## Calculated distance to the site's neighbours and change in volume per atom of phosphorus-doped crystals

UPET 0.3.1 calculations with PET-OMAD-S give the distance to the site's neighbours and change in volume per atom listed here for 11 phosphorus-doped crystals.

| crystal | crystal structure | defect | mean distance to neighbours (Å) | change in volume (%) |
|---|---|---|---|---|
| BeSiCO | Pmm2 | P-doped, cell of 32 atoms | 2.082 | 4.96 |
| Zr3TiN4 | P4/mmm | P-doped, cell of 32 atoms | 2.403 | 3.67 |
| W2C | P-31m | P-doped, cell of 27 atoms | 2.298 | 3.14 |
| Mg2Ag2CO | R3m | P-doped, −0.8% biaxial strain in the (0001) plane, cell of 24 atoms | 2.460 | 2.25 |
| TaC | I4/mmm | P-doped, −1.6% biaxial strain in the (001) plane, cell of 32 atoms | 2.378 | 1.33 |
| Cu2HgGeS4 | Pmn2_1 | P-doped, cell of 32 atoms | 2.282 | 0.14 |
| Si2GeC3 | P3m1 | P-doped, cell of 24 atoms | 1.899 | -0.57 |
| Ge2TeS | Cm | P-doped, −2% biaxial strain in the (100) plane, cell of 36 atoms | 2.504 | -0.63 |
| Al2SbAs | P-4m2 | P-doped, cell of 32 atoms | 2.423 | -0.75 |
| Al2CuAgTe4 | I-4 | P-doped, cell of 32 atoms | 2.320 | -2.24 |
| AlB4Sb5 | R3m | P-doped, cell of 30 atoms | 2.021 | -2.98 |

The change in volume per atom is largest for P-doped BeSiCO, at 4.96 %, and smallest for P-doped AlB4Sb5, at -2.98 %. The change in volume per atom does not follow the distance to the site's neighbours in any clear way here. 3 crystals here contain aluminium. Their change in volume per atom averages -1.99 %, against 1.79 % for the others.